# The maximum atomic spin moment and maximum gap near the Fermi level of point defects in crystals that contain gallium

This step of the workflow collects the maximum atomic spin moment and maximum gap near the Fermi level of 9 point defects in crystals that contain gallium, each calculated with r2SCAN+rVV10 using VASP. The calculations start from structures that were relaxed earlier with PBE.

| crystal | crystal structure | defect | max. spin moment of an atom (μB) | max. gap near the Fermi level (eV) |
|---|---|---|---|---|
| Al3GaInN5 | R3m | Pb-doped, cell of 40 atoms | 0.276 | 0.53 |
| AlGaB4N6 | P3m1 | 6.25% Si | 0.089 | 1.58 |
| ScAl2Ga3N6 | Cm | Ga vacancy (site 3 of 3), cell of 35 atoms | 0.521 | 1.69 |
| GaAlN2 | P3m1 | Ga vacancy, cell of 35 atoms | 0.477 | 1.82 |
| GaS | – | Ga vacancy, sheet, cell of 35 atoms | 0.174 | 1.92 |
| Al4GaInN6 | Cm | N vacancy (site 5 of 6), cell of 35 atoms | 0.084 | 2.27 |
| Al5GaN6 | P31m | N vacancy (site 3 of 3), cell of 35 atoms | 0.201 | 2.60 |
| GaAl3N4 | Pmc2_1 | H interstitial, cell of 33 atoms | 0.292 | 2.72 |
| Al3GaO6 | R-3 | Al vacancy (site 2 of 2), cell of 39 atoms | 0.499 | 4.30 |

For these crystals, the maximum atomic spin moment does not follow the maximum gap near the Fermi level in any clear way. The largest maximum gap near the Fermi level in the table belongs to the Al vacancy in Al3GaO6 (4.30 eV), and the smallest to Pb-doped Al3GaInN5 (0.53 eV).